For this exercise we calculated the Fermi velocity, mean nearest-neighbour distance and density of states near the Fermi level of 10 crystals of two elements with WC, using GPAW, and collected the results in the table.

| crystal | mean Fermi velocity (×10⁵ m/s) | mean nearest-neighbour distance (Å) | DOS within 0.2 eV of the Fermi level (states/eV per atom) |
|---|---|---|---|
| NiSi (Pmmn) | 5.793 | 2.333 | 0.28 |
| ScC2 (P6/mmm) | 6.480 | 1.879 | 0.34 |
| CuPt (R-3m) | 7.483 | 2.644 | 0.42 |
| PdTe (NiAs type) | 5.974 | 2.782 | 0.48 |
| HfAu2 (I4/mmm) | 2.991 | 2.891 | 0.50 |
| HfPd2 (I4/mmm) | 4.136 | 2.780 | 0.61 |
| FeNi (P4/mmm) | 4.544 | 2.477 | 0.65 |
| WSe3 (ReO3 type) | 5.961 | 2.449 | 0.70 |
| TiIn (P4/mmm) | 3.603 | 2.959 | 0.82 |
| ZrHg3 (Cu3Au type) | 3.791 | 3.097 | 0.85 |

In most cases, the crystal with the higher Fermi velocity has the smaller mean nearest-neighbour distance. CuPt and NiSi go against this. The Fermi velocity is higher for CuPt (7.483 ×10⁵ m/s) than for NiSi (5.793 ×10⁵ m/s), whereas the mean nearest-neighbour distance of CuPt, 2.644 Å, is larger than that of NiSi, 2.333 Å. The mean nearest-neighbour distance ranges from 1.879 Å for ScC2 to 3.097 Å for ZrHg3.